## Table of density of states near the Fermi level and defect formation energy for cobalt vacancies

For 12 cobalt vacancies, density of states near the Fermi level and defect formation energy were computed with PBEsol, using Quantum ESPRESSO, and are collected below.

| crystal | crystal structure | defect | DOS within 0.4 eV of the Fermi level (states/eV per atom) | defect formation energy (eV) |
|---|---|---|---|---|
| NbCo2 | cubic Laves | Co vacancy, cell of 23 atoms | 1.51 | 2.243 |
| CoNi | R-3m | Co vacancy, cell of 31 atoms | 1.17 | 1.802 |
| Co3S4 | Fd-3m | Co vacancy (4-fold site), cell of 27 atoms | 0.60 | 1.532 |
| ZrCo2Si2 | I4/mmm | Co vacancy, cell of 24 atoms | 0.57 | 1.560 |
| LaCo2B2 | I4/mmm | Co vacancy, cell of 24 atoms | 0.51 | 3.350 |
| BaCoO3 | P6_3/mmc | Co vacancy, cell of 29 atoms | 0.46 | 5.071 |
| Al3CoNiIr | P4mm | Co vacancy, cell of 23 atoms | 0.41 | 1.142 |
| Al5Co2Cu2Pt | P4mm | Co vacancy (site 2 of 2), cell of 39 atoms | 0.39 | 1.090 |
| Ta2CoNiSi2 | R3m | Co vacancy, cell of 23 atoms | 0.29 | 0.915 |
| CoNi2Si6 | Immm | Co vacancy, cell of 35 atoms | 0.24 | 3.274 |
| CoNiSi4 | P4/mmm | Co vacancy, −1% biaxial strain in the (001) plane, cell of 23 atoms | 0.23 | 3.158 |
| CoP3 | Im-3 | Co vacancy, cell of 31 atoms | 0.21 | 5.115 |

The Co vacancy in CoP3 has the highest defect formation energy of the set, 5.115 eV, while the lowest defect formation energy is that of the Co vacancy in Ta2CoNiSi2, 0.915 eV. Knowing the defect formation energy of a crystal here says little about its density of states near the Fermi level.

Defect energies are for neutral defects, with atoms exchanged with the pure elements.